Crystals of three elements: minimum optical phonon frequency, maximum zone-centre phonon frequency without LO shift, mean nearest-neighbour distance and density

Below are 19 crystals of three elements with their minimum optical phonon frequency, maximum zone-centre phonon frequency without LO shift, mean nearest-neighbour distance and density. I computed every value in the unnamed plane-wave code at the PBEsol level.

| crystal | min. optical phonon at Γ (cm⁻¹) | max. phonon at Γ, no LO shift (cm⁻¹) | mean nearest-neighbour distance (Å) | density (g/cm³) |
|---|---|---|---|---|
| Li3RuC4 (Immm) | 167.69 | 1701 | 1.748 | 3.46 |
| BaSrO4 (Cmmm) | -131.25 | 930 | 1.851 | 5.36 |
| NbBC2 (P6_3mc) | -98.21 | 847 | 1.763 | 5.25 |
| Al5AsN4 (I-4) | 193.03 | 664 | 1.957 | 3.60 |
| Nb4V2C3 (P-3m1) | 19.72 | 658 | 2.113 | 7.35 |
| SnPbO3 (R3m) | 63.39 | 638 | 2.112 | 8.99 |
| SnPbC2 (P3m1) | 53.29 | 625 | 2.209 | 8.52 |
| Ti2Pb3O7 (I4/mmm) | -123.83 | 625 | 2.119 | 8.75 |
| K2PbO3 (Cmcm) | -102.59 | 620 | 2.257 | 4.94 |
| Ag6TeO6 (R-3) | 50.98 | 595 | 2.047 | 7.90 |
| AgAuO (Cmme) | 20.64 | 593 | 2.034 | 10.38 |
| Ga3As2N (I-4m2) | 63.95 | 436 | 2.242 | 5.64 |
| CuBiF4 (Cmmm) | -82.53 | 405 | 2.096 | 6.34 |
| VAlCo2 (Heusler) | 228.26 | 362 | 2.462 | 7.08 |
| PdPtCl4 (Pc) | 37.78 | 361 | 2.290 | 5.08 |
| Hg3SeS2 (Imm2) | 22.63 | 272 | 2.561 | 7.79 |
| MgCd2Te3 (Cmc2_1) | 25.92 | 255 | 2.795 | 5.16 |
| LaInCu2 (Heusler) | 85.05 | 154 | 2.934 | 8.13 |
| HgCdTe2 (P3m1) | 22.24 | 143 | 2.813 | 6.87 |

In this table LaInCu2 reaches the largest mean nearest-neighbour distance, 2.934 Å, while Li3RuC4 has the smallest mean nearest-neighbour distance, 1.748 Å. As a rule, the mean nearest-neighbour distance is smaller where the maximum zone-centre phonon frequency without LO shift is higher, though not in every case. Against this tendency, the mean nearest-neighbour distance of Nb4V2C3 (2.113 Å) is larger than that of AgAuO (2.034 Å), although Nb4V2C3 has a higher maximum zone-centre phonon frequency without LO shift (658 cm⁻¹ against 593 cm⁻¹). I write imaginary frequencies with a minus sign. A structure with such a frequency is not stable in the form shown here.